For 10 films that contain chromium, the work function, maximum atomic spin moment, mean nearest-neighbour distance and density of states near the Fermi level below were computed with PBEsol using GPAW 26.7.0.

```
crystal          crystal structure                     film  work function (eV)  max. spin moment of an atom (μB)  mean nearest-neighbour distance (Å)  DOS within 0.2 eV of the Fermi level (states/eV per atom)
CrPtTe4(10-10)               P-3m1                   10.3 Å                4.94                              2.75                               2.6237                                                      0.553
NbCrSi4(0001)                    –   9 Å, Cr at the surface                4.57                              2.15                               2.4961                                                      0.672
CrCdTe2(010)                   R3m                    6.7 Å                4.57                              3.48                               2.6610                                                      0.386
CrB(001)                         –   9 Å, Cr at the surface                4.82                              1.22                               1.9357                                                      0.757
CrSn2(0001)                 P6_222                    9.9 Å                4.17                              3.13                               2.7820                                                      0.803
CrFeB2(010)                 Pmc2_1                   12.2 Å                4.61                              1.54                               1.9297                                                      0.710
Nb5Mn3Cr2(010)                   –  11 Å, Cr at the surface                4.65                              1.46                               2.5212                                                      1.091
Ta6Cr4C5(11-20)                  –   8 Å, Cr at the surface                4.27                              1.50                               2.0368                                                      0.667
HfTaCrN3(010)                 Imm2                    6.5 Å                3.23                              2.64                               2.0922                                                      0.399
CrPtSb2(10-10)               P-3m1                    3.6 Å                4.83                              3.34                               2.6570                                                      0.642
```

The mean nearest-neighbour distance is largest for CrSn2(0001), at 2.7820 Å, and smallest for CrFeB2(010), at 1.9297 Å. Where the maximum atomic spin moment is larger, the mean nearest-neighbour distance tends to be larger too. The trend fails for CrFeB2(010) against Nb5Mn3Cr2(010). With the larger maximum atomic spin moment (1.54 μB against 1.46 μB), CrFeB2(010) has the smaller mean nearest-neighbour distance (1.9297 Å against 2.5212 Å).